Computed electron affinity and minimum direct gap in films with (11-20) faces

Calculations with PBEsol in VASP give the electron affinity and minimum direct gap of the 9 films with (11-20) faces listed here.

| crystal | crystal structure | film | electron affinity (eV) | minimum direct gap (eV) |
|---|---|---|---|---|
| Cd2PCl(11-20) | – | 9 Å, P at the surface | 4.452 | 0.9 |
| ZnSiCS(11-20) | R3m | 8.2 Å | 4.099 | 0.9 |
| Al2InP3(11-20) | P3m1 | 4.0 Å | 3.790 | 2.2 |
| Al2InPN2(11-20) | P3m1 | 5.2 Å | 4.590 | 0.8 |
| AgBiS2(11-20) | R-3m | 8.3 Å | 3.493 | 1.7 |
| AlIn4AsP4(11-20) | R3m | 4.1 Å | 3.699 | 2.0 |
| GaCuS2(11-20) | P3m1 | 7.5 Å | 4.183 | 1.1 |
| InBAsP(11-20) | P3m1 | 7.4 Å | 4.182 | 1.1 |
| NaYbS2(11-20) | R-3m | 3.9 Å | 2.677 | 3.1 |

On the whole, the crystals whose electron affinity is larger are those whose minimum direct gap is smaller. The trend does not hold everywhere. Compared with AgBiS2(11-20), Al2InP3(11-20) has a larger electron affinity (3.790 eV against 3.493 eV), but its minimum direct gap is larger (2.2 eV against 1.7 eV). Of the crystals in the table, NaYbS2(11-20) has the largest minimum direct gap at 3.1 eV, and Al2InPN2(11-20) has the smallest, at 0.8 eV.